This table holds calculated volume per atom and density for 7 crystals that contain carbon, obtained with PBEsol in VASP 6.6.1.

| crystal | volume per atom (Å³) | density (g/cm³) |
|---|---|---|
| CS2 (Ima2) | 19.0 | 2.22 |
| Ti3Nb3Al2C4 (P3m1) | 12.7 | 5.70 |
| Si3C2 (Imm2) | 11.8 | 3.04 |
| Si8GeC7 (Pm) | 11.4 | 3.48 |
| Ta5VC3N3 (Imm2) | 11.4 | 12.59 |
| Ta2NbW2C5 (C2/m) | 10.7 | 13.72 |
| Ta6CN5 (P2/m) | 10.6 | 15.24 |

Where the volume per atom was larger, the density was usually lower. Ti3Nb3Al2C4 and Si3C2 went against this. Ti3Nb3Al2C4 had the larger volume per atom, 12.7 Å³ against 11.8 Å³, but its density, 5.70 g/cm³, was higher than the 3.04 g/cm³ of Si3C2. The mean atomic mass was 43.69 u for Ti3Nb3Al2C4 and 21.66 u for Si3C2. That difference explained why Ti3Nb3Al2C4 was the denser one even though its volume per atom was larger. The mean volume per atom was 10.9 Å³ for the 3 crystals that contain tantalum, against 13.7 Å³ for the rest. Calculations of this kind do not tell whether every crystal here can be made. Some of them exist only on paper.